## Crystals of the CsCl type: lattice parameter a, longitudinal speed of sound and Grüneisen parameter

For this report I calculated the lattice parameter a, longitudinal speed of sound and Grüneisen parameter of 15 crystals of the CsCl type, using PET-OMAD-S in UPET 0.3.1, and the results are gathered in the table below. It should be said that the mean atomic mass is taken from the formula and is not an output of the calculations.

| crystal | a (Å) | longitudinal speed of sound (km/s) | Grüneisen parameter at 300 K | mean atomic mass (u) |
|---|---|---|---|---|
| TaW | 3.2090 | 4.12 | 2.0 | 182 |
| ZrOs | 3.2479 | 4.92 | 1.7 | 141 |
| HfRu | 3.2067 | 4.82 | 1.7 | 140 |
| LuRu | 3.2870 | 3.96 | 1.8 | 138 |
| LuZn | 3.4256 | 3.52 | 1.5 | 120 |
| TaV | 3.1286 | 4.02 | 1.7 | 116 |
| LiTl | 3.4159 | 2.47 | 1.8 | 106 |
| SrCd | 3.9668 | 3.10 | 1.5 | 100 |
| NbMo | 3.1940 | 5.37 | 1.6 | 94 |
| YCu | 3.4239 | 4.31 | 1.6 | 76 |
| VMo | 3.0363 | 5.70 | 1.6 | 73 |
| ScRu | 3.1641 | 5.19 | 1.6 | 73 |
| AlRh | 2.9697 | 6.26 | 1.9 | 65 |
| MgRh | 3.0813 | 5.33 | 1.8 | 64 |
| FeSi | 2.7327 | 7.72 | 2.1 | 42 |

In most cases a higher longitudinal speed of sound goes with a smaller lattice parameter a. ZrOs and TaV are a case where the tendency fails, since ZrOs has the higher longitudinal speed of sound (4.92 km/s compared with 4.02 km/s) but a lattice parameter a that is larger (3.2479 Å compared with 3.1286 Å). Another case that does not fit is LuZn against LiTl. Although LuZn has the higher longitudinal speed of sound, at 3.52 km/s rather than 2.47 km/s, its lattice parameter a of 3.4256 Å is larger than the 3.4159 Å calculated for LiTl.